Maximum atomic spin moment, density of states near the Fermi level and mean nearest-neighbour distance of crystals that contain nitrogen

Here we present maximum atomic spin moment, density of states near the Fermi level and mean nearest-neighbour distance for 11 crystals that contain nitrogen, all calculated with PBEsol in VASP.

```
crystal	max. spin moment of an atom (μB)	DOS within 0.2 eV of the Fermi level (states/eV per atom)	mean nearest-neighbour distance (Å)
HfCrN2 (P4/mmm)	2.63	0.3	2.159
ZrCrN2 (P-3m1)	2.22	0.4	2.143
Nb4VN5 (I4/mmm)	0.98	0.6	2.125
TaNbCrN3 (P3m1)	2.12	0.4	2.115
HfTiCr2N4 (P2/m)	2.23	0.2	2.084
InCo6BiN2 (P4/mmm)	1.03	0.8	2.075
HfCr3N4 (Cmmm)	2.52	0.6	2.071
HfCr2N3 (I4/mmm)	2.55	0.5	2.029
GaCo6PdN2 (P4/mmm)	1.40	1.1	2.001
Mn2Zn2N (Cmmm)	1.74	0.7	1.990
MgMnGe2N4 (Cm)	4.10	0.1	1.879
```

Crystals with a higher density of states near the Fermi level tend to have a smaller maximum atomic spin moment. Compare HfCr3N4 and TaNbCrN3: the density of states near the Fermi level is higher for HfCr3N4 (0.6 states/eV per atom against 0.4 states/eV per atom), while the maximum atomic spin moment of HfCr3N4 is larger (2.52 μB against 2.12 μB). In this set, the maximum atomic spin moment spans 0.98 μB (Nb4VN5) to 4.10 μB (MgMnGe2N4).